Crystals of space group P-43m: volume per atom and transverse speed of sound

The table covers 8 crystals of space group P-43m. Their volume per atom and transverse speed of sound were not measured but calculated, using LDA as implemented in GPAW 26.7.0.

| crystal | volume per atom (Å³) | transverse speed of sound (km/s) |
|---|---|---|
| In4SbAs3 | 28.6 | 2.1 |
| Y3ScPt4Sb4 | 22.0 | 2.4 |
| Si7Ge | 20.0 | 4.7 |
| Sn3As4 | 26.2 | 2.0 |
| Li4Zn4PN3 | 10.5 | 3.8 |
| Si3As4 | 20.7 | 3.1 |
| Ge3As4 | 22.1 | 2.4 |
| Cd3HgTe4 | 32.7 | 1.5 |

Where the volume per atom was larger, the transverse speed of sound was mostly lower. In4SbAs3 and Sn3As4 did not fit this. The volume per atom of In4SbAs3 was larger (28.6 Å³ against 26.2 Å³), but its transverse speed of sound, 2.1 km/s, was higher than the 2.0 km/s of Sn3As4. At the two ends of the range of transverse speed of sound stood Si7Ge with 4.7 km/s and Cd3HgTe4 with 1.5 km/s.